**Calculated bulk modulus, maximum zone-centre phonon frequency without LO shift, elastic constant C33 and volume per atom of crystals of space group P4/nmm**

Listed below are 10 crystals of space group P4/nmm together with their bulk modulus, maximum zone-centre phonon frequency without LO shift, elastic constant C33 and volume per atom, as calculated with PET-OMat-S in UPET 0.3.1.

<table>
<tr><th>crystal</th><th>bulk modulus (GPa)</th><th>max. phonon at Γ, no LO shift (cm⁻¹)</th><th>C33 (GPa)</th><th>volume per atom (Å³)</th></tr>
<tr><td>MgScBiSb</td><td>49.54</td><td>242.13</td><td>81.43</td><td>25.3</td></tr>
<tr><td>BaClF</td><td>40.41</td><td>269.78</td><td>58.01</td><td>24.3</td></tr>
<tr><td>YTiSn</td><td>72.06</td><td>215.59</td><td>135.13</td><td>24.2</td></tr>
<tr><td>SrClF</td><td>47.19</td><td>295.65</td><td>65.04</td><td>20.4</td></tr>
<tr><td>ZrCuSn2</td><td>91.54</td><td>193.23</td><td>122.81</td><td>20.4</td></tr>
<tr><td>SrCoAgAs2</td><td>78.73</td><td>250.30</td><td>127.89</td><td>19.4</td></tr>
<tr><td>CaClF</td><td>49.09</td><td>327.66</td><td>49.69</td><td>17.7</td></tr>
<tr><td>CoAg2Sn</td><td>93.16</td><td>213.84</td><td>96.84</td><td>17.0</td></tr>
<tr><td>Nb2Cu3</td><td>150.42</td><td>229.39</td><td>174.18</td><td>14.5</td></tr>
<tr><td>HfMnP</td><td>194.12</td><td>369.26</td><td>354.92</td><td>14.4</td></tr>
</table>

- In this set, no crystal exceeds HfMnP in elastic constant C33 (354.92 GPa), and none falls below CaClF (49.69 GPa).
- The elastic constant C33 and the bulk modulus broadly go together: where the elastic constant C33 is higher, the bulk modulus is usually higher as well.
- A counterexample is provided by YTiSn and CoAg2Sn. With an elastic constant C33 of 135.13 GPa, YTiSn lies above CoAg2Sn at 96.84 GPa, but its bulk modulus, at 72.06 GPa, is lower than the 93.16 GPa found for CoAg2Sn.
- For the 3 crystals that contain fluorine, the elastic constant C33 averages 57.58 GPa. The other crystals in the table average 156.17 GPa.